## The mean nearest-neighbour distance and density of crystals that contain lead

For 16 crystals that contain lead, the mean nearest-neighbour distance and density were computed with LDA in SIESTA 5.4.2, and the results appear in the table. Unlike the other columns, the mean atomic mass required no calculation beyond the formula.

| crystal | structure | mean nearest-neighbour distance (Å) | density (g/cm³) | mean atomic mass (u) |
|---|---|---|---|---|
| GePbC2 | P3m1 | 2.00 | 8.42 | 76 |
| SnPbO2 | Pma2 | 2.17 | 8.51 | 89 |
| ZrNbPb2O6 | P4/mmm | 2.18 | 8.56 | 69 |
| LiAgPbN2 | P-4m2 | 2.26 | 7.98 | 70 |
| PbS2 | I4/mcm | 2.41 | 6.64 | 90 |
| RbNaPb2F6 | P4/mmm | 2.46 | 5.41 | 64 |
| Cd2PbSeS2 | P3m1 | 2.59 | 5.73 | 96 |
| MgPbSe2 | P-6m2 | 2.65 | 5.07 | 97 |
| PbS2 | rutile | 2.65 | 5.75 | 90 |
| PbS | Cmcm | 2.72 | 8.04 | 120 |
| Nb3Pb | Pm-3n | 2.72 | 10.93 | 121 |
| GePb3S4 | P4/mmm | 2.80 | 7.09 | 103 |
| Sn4PbS5 | I4/mmm | 2.84 | 5.87 | 84 |
| PbBiSbSe4 | R3m | 2.87 | 7.40 | 122 |
| SrPbS2 | P4/mmm | 2.95 | 5.80 | 90 |
| SnPb | CsCl type | 3.31 | 9.73 | 163 |

The mean atomic mass and the mean nearest-neighbour distance tended to go up together in this table. The tendency did not hold for Cd2PbSeS2 and Sn4PbS5. Although Cd2PbSeS2 had the higher mean atomic mass, 96 u against 84 u, its mean nearest-neighbour distance was smaller (2.59 Å against 2.84 Å). The comparison of PbS with SrPbS2 turned up a further case. The mean atomic mass of PbS was higher (120 u versus 90 u), and yet the mean nearest-neighbour distance of PbS was smaller (2.72 Å versus 2.95 Å). Although the mean atomic mass of SnPbO2 (89 u) was close to that of SrPbS2 (90 u), their mean nearest-neighbour distances differed markedly, at 2.17 Å and 2.95 Å. At one end of the range was SnPb, with a mean nearest-neighbour distance of 3.31 Å. At the other was GePbC2, with 2.00 Å.